For 13 crystals that contain magnesium, the Poisson's ratio and minimum optical phonon frequency were calculated with PET-MAD-S 1.6 in UPET 0.3.1 and are given below.

```
crystal      structure  Poisson's ratio  min. optical phonon at Γ (cm⁻¹)
MgHg2Te2Se        P3m1            0.395                            10.84
Mg3Hg2Te5        I-4m2            0.359                            19.71
Mg2Hg2TeSe3         Cm            0.347                            22.07
Mg4Te3S          P-4m2            0.339                            45.31
MgSnAsP            R3m            0.320                            51.06
Mg3Pd2           P-3m1            0.319                           114.06
MgZrN2            P3m1            0.308                           153.20
Mg3Zn5Te8           Pm            0.307                            26.26
MgSiAs2         Pna2_1            0.282                            65.68
Mg10Al3Tl           Cm            0.278                            59.47
MgSn2As2          R-3m            0.249                            62.73
MgHfSi        P6_3/mmc            0.247                           133.54
Na2Mg2CS          P4mm            0.246                            68.95
```

Across the table, the Poisson's ratio largely falls as the minimum optical phonon frequency rises. Compare Mg3Pd2 and Mg10Al3Tl: minimum optical phonon frequency 114.06 cm⁻¹ and 59.47 cm⁻¹, Poisson's ratio 0.319 and 0.278. Despite the higher minimum optical phonon frequency, Mg3Pd2 has the higher Poisson's ratio.

Not all of these crystals are necessarily accessible in practice. Some have so far only been computed.